Maximum atomic spin moment and band gap on the k-point mesh of crystals of space group P1

This table covers 9 crystals of space group P1. Its columns give the maximum atomic spin moment and band gap on the k-point mesh. The numbers come from PBE+U calculations run in VASP. A gap below 0.1 eV counts as zero.

| crystal | max. spin moment of an atom (μB) | gap on the k-point mesh (eV) |
|---|---|---|
| Li3LuV4O12 | 1.0 | 1.09 |
| Sr6V5O15 | 1.6 | 0.59 |
| V2Cu5O6 | 1.9 | 0.11 |
| BaSr2Cr3O9 | 2.1 | 0.95 |
| BaLuCr2O6 | 2.9 | 0.64 |
| Li6V2MnF18 | 3.0 | 1.64 |
| Cs2V2Cr2O9 | 3.0 | 1.39 |
| FeCo2WO6 | 4.3 | 1.22 |
| Li2Mn5Si4O14 | 4.6 | 2.65 |

The maximum atomic spin moment is largest for Li2Mn5Si4O14. Its value is 4.6 μB. The maximum atomic spin moment is smallest for Li3LuV4O12. Its value is 1.0 μB. There is a tendency in the table. Crystals with a larger maximum atomic spin moment generally show a larger band gap on the k-point mesh. It holds for most crystals, but not necessarily for all. The trend has exceptions, and V2Cu5O6 and Li3LuV4O12 are one example. V2Cu5O6 has a larger maximum atomic spin moment than Li3LuV4O12 (1.9 μB versus 1.0 μB). Still, the band gap on the k-point mesh of V2Cu5O6 is smaller (0.11 eV versus 1.09 eV). Let us compare averages. The 5 crystals that contain vanadium have a mean maximum atomic spin moment of 2.1 μB. The rest have a mean maximum atomic spin moment of 3.5 μB.